### Computed mean nearest-neighbour distance, Young's modulus, density and minimum optical phonon frequency for crystals of space group Amm2

The table that follows gathers 18 crystals of space group Amm2 together with their mean nearest-neighbour distance, Young's modulus, density and minimum optical phonon frequency. The values are not measured but calculated, with EAM as implemented in LAMMPS 22 Jul 2025.

| crystal | mean nearest-neighbour distance (Å) | Young's modulus (GPa) | density (g/cm³) | min. optical phonon at Γ (cm⁻¹) |
|---|---|---|---|---|
| TiAl4Cu | 2.7839 | 88 | 3.8 | 133.4 |
| AgAu2Pt3 | 2.7769 | 124 | 19.0 | 53.0 |
| Cu3AgPt2 | 2.6225 | 126 | 14.4 | 101.2 |
| Fe2CoPd3 | 2.6103 | 128 | 10.2 | 74.4 |
| Fe2Ni2Pd3Pt | 2.6034 | 142 | 11.8 | 74.7 |
| Fe2CoNi2Pd3 | 2.5952 | 135 | 9.8 | 82.5 |
| Fe2CoNiPd2 | 2.5755 | 138 | 9.7 | 129.8 |
| Fe3NiPdPt | 2.5571 | 133 | 11.8 | 109.4 |
| Fe9NiPdPt | 2.5417 | 103 | 9.9 | 55.9 |
| Co4NiPd3 | 2.5399 | 143 | 10.0 | 98.8 |
| Fe3CoNiPd | 2.5376 | 122 | 8.9 | 138.8 |
| Fe4CoNi2Pd | 2.5301 | 112 | 8.8 | 85.9 |
| Co2NiPt | 2.5161 | 160 | 13.3 | 74.8 |
| Fe2Ni4PdPt | 2.5114 | 142 | 11.3 | 83.5 |
| Fe3Ni5Pt4 | 2.5068 | 144 | 14.4 | 47.7 |
| FeCoNi | 2.5053 | 144 | 8.6 | 99.3 |
| Fe2CoNi8Pt | 2.4742 | 186 | 10.4 | 67.7 |
| Fe6CoPt | 2.4456 | 225 | 10.6 | 97.1 |

The Young's modulus ranges from 88 GPa for TiAl4Cu to 225 GPa for Fe6CoPt. There is a tendency, though not a strict one, for the Young's modulus to decrease as the mean nearest-neighbour distance increases. Consider Fe2Ni2Pd3Pt and Fe4CoNi2Pd. The mean nearest-neighbour distance is 2.6034 Å for Fe2Ni2Pd3Pt and 2.5301 Å for Fe4CoNi2Pd, so Fe2Ni2Pd3Pt has the larger mean nearest-neighbour distance. Its Young's modulus, however, is higher: 142 GPa, as against 112 GPa. Likewise, Fe2CoPd3 has a larger mean nearest-neighbour distance than Fe9NiPdPt, at 2.6103 Å against 2.5417 Å, while its Young's modulus of 128 GPa is nonetheless higher than the value of 103 GPa for Fe9NiPdPt. These results do not tell us which of the crystals can be made in practice. Several of them exist only as calculated structures.